## Density, density of states near the Fermi level and volume per atom for crystals of space group P-3m1 that contain tantalum

Calculations with PBEsol in CP2K provided the density, density of states near the Fermi level and volume per atom for the 7 crystals of space group P-3m1 that contain tantalum in the following table.

```
crystal  density (g/cm³)  DOS within 0.2 eV of the Fermi level (states/eV per atom)  volume per atom (Å³)
TiTaN2             10.51                                                        0.5                  10.1
TaMoC2             11.51                                                        0.6                  10.9
TaNbN2             11.74                                                        0.3                  10.7
Ta2VC3             12.18                                                        0.4                  10.2
Ta3Cu2             13.59                                                        0.7                  16.4
HfTaN2             14.45                                                        0.4                  11.1
Hf2Ta              14.48                                                        1.3                  20.6
```

Crystals with a higher density mostly have a larger volume per atom as well. For Ta2VC3 and TaMoC2, the tendency is reversed. Although Ta2VC3 has the higher density (12.18 g/cm³ against 11.51 g/cm³), its volume per atom of 10.2 Å³ is smaller than that of TaMoC2, 10.9 Å³. All densities here follow from one relation: mean atomic mass over volume per atom, converted from u/Å³ to g/cm³ by a factor of 1.6605.